# Band gap, surface energy and ionisation energy of films that contain gallium

For 6 films that contain gallium, band gap, surface energy and ionisation energy were calculated with PBE, using VASP 6.6.1. The results are tabulated below.

<table>
<tr><th>crystal</th><th>crystal structure</th><th>film</th><th>band gap (eV)</th><th>surface energy (J/m²)</th><th>ionisation energy (eV)</th></tr>
<tr><td>Ga3SbAs2(100)</td><td>I-4m2</td><td>4.2 Å</td><td>0.95</td><td>0.400</td><td>4.881</td></tr>
<tr><td>AlGaIn2As4(010)</td><td>Cm</td><td>4.2 Å</td><td>1.66</td><td>0.413</td><td>5.251</td></tr>
<tr><td>Al3Ga2As2P3(100)</td><td>Imm2</td><td>5.9 Å</td><td>0.46</td><td>0.803</td><td>5.448</td></tr>
<tr><td>Al2GaAs3(100)</td><td>Imm2</td><td>4.1 Å</td><td>1.82</td><td>0.527</td><td>5.494</td></tr>
<tr><td>GaInN2(110)</td><td>I-42d</td><td>3.4 Å</td><td>1.41</td><td>1.148</td><td>5.530</td></tr>
<tr><td>GaN(110)</td><td>zinc blende</td><td>8.0 Å</td><td>1.40</td><td>1.713</td><td>5.720</td></tr>
</table>

GaN(110) has the highest surface energy, 1.713 J/m². Ga3SbAs2(100) has the lowest, 0.400 J/m². The table shows a tendency for ionisation energy to follow surface energy. Crystals with a higher surface energy mostly have a higher ionisation energy.

Compare Al3Ga2As2P3(100) and Al2GaAs3(100): surface energy is 0.803 J/m² and 0.527 J/m², ionisation energy is 5.448 eV and 5.494 eV. So Al3Ga2As2P3(100) has the higher surface energy but the lower ionisation energy. Mean surface energy: 0.581 J/m² for the 3 crystals that contain aluminium, 1.087 J/m² for the rest.